Computed defect formation energy and outward shift of the neighbours of sodium vacancies

The table below lists the defect formation energy and outward shift of the neighbours of 15 sodium vacancies, all calculated with MACE-MPA-0 in MACE 0.3.16.

```
crystal    crystal structure                                                                              defect  defect formation energy (eV)  mean outward shift of neighbours (Å)
Na2Te           antifluorite                                                        Na vacancy, cell of 23 atoms                          0.19                                   0.1
Na2S                    Pnma                                          Na vacancy (3-fold site), cell of 23 atoms                          0.36                                   0.2
Na3AlGeSe               Ima2                                          Na vacancy (6-fold site), cell of 23 atoms                          0.53                                   0.0
NaH                rock salt                                                        Na vacancy, cell of 53 atoms                          0.64                                   0.2
NaIn2                 P6/mmm                                                        Na vacancy, cell of 35 atoms                          0.74                                  -0.1
NaSrAs                 P-62m                                                        Na vacancy, cell of 26 atoms                          0.92                                   0.0
Na2AuAs                 Cmcm                                                        Na vacancy, cell of 31 atoms                          1.09                                  -0.1
NaLiO               P6_3/mmc                                                        Na vacancy, cell of 23 atoms                          1.21                                   0.0
Na4SnO3                   Cc                                          Na vacancy (site 4 of 4), cell of 31 atoms                          1.29                                   0.3
Na3InO2                 Pmmm                                         Na vacancy (12-fold site), cell of 23 atoms                          1.59                                   0.1
NaS                 P6_3/mmc  Na vacancy (site 2 of 2), +1% biaxial strain in the (0001) plane, cell of 31 atoms                          1.84                                   0.0
Na3SbO3                I-43m                                                        Na vacancy, cell of 27 atoms                          2.29                                   0.1
NaTlO2                  R-3m                                                        Na vacancy, cell of 27 atoms                          3.04                                   0.1
NaInO2                  R-3m              Na vacancy, +2.4% biaxial strain in the (0001) plane, cell of 27 atoms                          3.09                                   0.1
Na2SO4                  Cmcm                                          Na vacancy (4-fold site), cell of 27 atoms                          4.04                                   0.1
```

No clear trend links the defect formation energy to the outward shift of the neighbours in the data shown here. If we separate out the 7 crystals that contain oxygen, their mean defect formation energy is 2.36 eV, against 0.79 eV for the remainder of the table. The highest defect formation energy in the table belongs to the Na vacancy in Na2SO4 (4.04 eV), and the lowest to the Na vacancy in Na2Te (0.19 eV).

We consider only neutral defects, with energies taken for atoms exchanged with the pure elements.